**Table of volume per atom, density and density of states near the Fermi level for crystals that contain nickel**

The table lists the volume per atom, density and density of states near the Fermi level of 18 crystals that contain nickel, calculated with r2SCAN in VASP. Unlike the other columns, the mean atomic mass comes from the formula alone and was not calculated.

| crystal | structure | volume per atom (Å³) | mean atomic mass (u) | density (g/cm³) | DOS within 0.2 eV of the Fermi level (states/eV per atom) |
|---|---|---|---|---|---|
| CoNiPdPt | P2/m | 13.3 | 104.78 | 13.1 | 0.79 |
| HfGaNi2 | Heusler | 13.6 | 91.40 | 11.2 | 0.67 |
| CoNi2Pt3Si3 | P3m1 | 14.1 | 93.98 | 11.1 | 0.41 |
| NiPd | P-3m1 | 13.1 | 82.56 | 10.5 | 1.52 |
| NiPd | R-3m | 13.2 | 82.56 | 10.4 | 0.57 |
| Ni3Cu3Sb2 | Pmm2 | 13.4 | 76.28 | 9.5 | 0.50 |
| Ni3Cu3Sn2 | R3m | 13.3 | 75.52 | 9.5 | 0.43 |
| Ni3Ge | Cu3Au type | 11.1 | 62.18 | 9.3 | 0.58 |
| FeNi2Sb | Heusler | 13.3 | 73.75 | 9.2 | 0.62 |
| TiNb2NiCu6 | P4mm | 13.2 | 67.36 | 8.4 | 0.76 |
| Al4Ni3Pt | P4/mmm | 12.4 | 59.89 | 8.0 | 0.40 |
| NiSn4 | Ccce | 22.7 | 106.71 | 7.8 | 0.38 |
| TiAlNi4 | F-43m | 11.9 | 51.60 | 7.2 | 0.79 |
| Zr2NiPtSi4 | Pm | 15.9 | 68.57 | 7.2 | 0.51 |
| MgNi3C | Pm-3m | 10.8 | 42.48 | 6.5 | 0.84 |
| CaNi2Ge2 | I4/mmm | 16.4 | 60.54 | 6.1 | 0.58 |
| YNi | Pnma | 20.1 | 73.80 | 6.1 | 0.67 |
| KNi2Sb2P2 | Immm | 22.3 | 65.99 | 4.9 | 0.41 |

Of the crystals in the table, CoNiPdPt has the highest density (13.1 g/cm³) and KNi2Sb2P2 has the lowest density (4.9 g/cm³). The density mostly follows the mean atomic mass: crystals with a higher mean atomic mass generally show a higher density. Not every pair follows the tendency. NiSn4 has the higher mean atomic mass (106.71 u, compared with 76.28 u for Ni3Cu3Sb2), yet its density is lower (7.8 g/cm³, compared with 9.5 g/cm³). For NiSn4 the lower density follows from the space its atoms occupy. Each atom has 22.7 Å³, while in Ni3Cu3Sb2 each has 13.4 Å³, and this outweighs the heavier atoms of NiSn4.